Table: net spin moment per atom, volume per atom and density of crystals of two elements

The table below lists the net spin moment per atom, volume per atom and density of 7 crystals of two elements, calculated with optB86b-vdW in VASP. The mean atomic mass is not a result of the calculations. It follows directly from the chemical formula.

```
crystal             mean atomic mass (u)  net moment per atom (μB)  volume per atom (Å³)  density (g/cm³)
MnPd (CsCl type)                    80.7                       2.2                14.760              9.1
Fe2Ni (Cmme)                        56.8                       1.7                11.029              8.6
Co3Pt (Cu3Au type)                  93.0                       1.4                11.941             12.9
CoO (rock salt)                     37.5                       1.3                 9.152              6.8
Mn2Ni (P4/nmm)                      56.2                       0.3                10.557              8.8
LaNi5 (P6/mmm)                      72.1                       0.2                14.016              8.5
MnPd (P4/mmm)                       80.7                       0.0                14.244              9.4
```

If the crystals are compared in pairs, the one with the higher density usually also has the higher mean atomic mass. Mn2Ni and LaNi5 go against this tendency. The density is higher for Mn2Ni (8.8 g/cm³) than for LaNi5 (8.5 g/cm³), whereas the mean atomic mass of Mn2Ni, 56.2 u, is lower than that of LaNi5, 72.1 u. Why is LaNi5 less dense than Mn2Ni despite its heavier atoms? Its atoms occupy more room, 14.016 Å³ per atom compared with 10.557 Å³, and density is the mean atomic mass divided by the volume per atom.